### Computed Young's modulus, volume per atom and bulk modulus of crystals that contain sulfur

I ran MACE-MPA-0 calculations in MACE for 15 crystals that contain sulfur, and the table collects the resulting Young's modulus, volume per atom and bulk modulus.

| crystal | structure | Young's modulus (GPa) | volume per atom (Å³) | bulk modulus (GPa) |
|---|---|---|---|---|
| CoNiS2 | P-3m1 | 46 | 13.08 | 114.8 |
| Sc3S2N | Immm | 170 | 15.55 | 98.8 |
| ReWS6 | P4/m | 67 | 21.16 | 86.4 |
| CdHgS2 | P4/mmm | 65 | 21.49 | 68.2 |
| Hg2SeS | R-3m | 50 | 23.26 | 59.9 |
| LaNbS4 | C2/c | 58 | 23.79 | 57.3 |
| Sr2MgReS6 | Fm-3m | 18 | 22.41 | 57.0 |
| MgZn3TeS3 | Amm2 | 56 | 23.13 | 56.3 |
| Hg4Te2SeS | P2/m | 37 | 26.42 | 51.7 |
| Ca4Zr3HfS12 | Pm | 65 | 22.04 | 51.7 |
| Fe3Bi3S8 | R-3m | 64 | 22.06 | 51.5 |
| MgZnCd2S4 | Amm2 | 44 | 25.21 | 49.7 |
| Mg3Hg3Se5S | P31m | 41 | 28.41 | 44.0 |
| CdHgTeS | P-4m2 | 35 | 31.56 | 37.9 |
| Rb3KSeS4 | R3m | 15 | 35.13 | 13.1 |

The Young's modulus is highest for Sc3S2N, with 170 GPa, and lowest for Rb3KSeS4, with 15 GPa. The Young's modulus and the volume per atom broadly run in opposite directions here. A higher Young's modulus usually means a smaller volume per atom, though not in every case. The trend does not hold everywhere. Ca4Zr3HfS12 has a higher Young's modulus than CoNiS2 (65 GPa vs. 46 GPa), and still its volume per atom (22.04 Å³) is larger than that of CoNiS2 (13.08 Å³).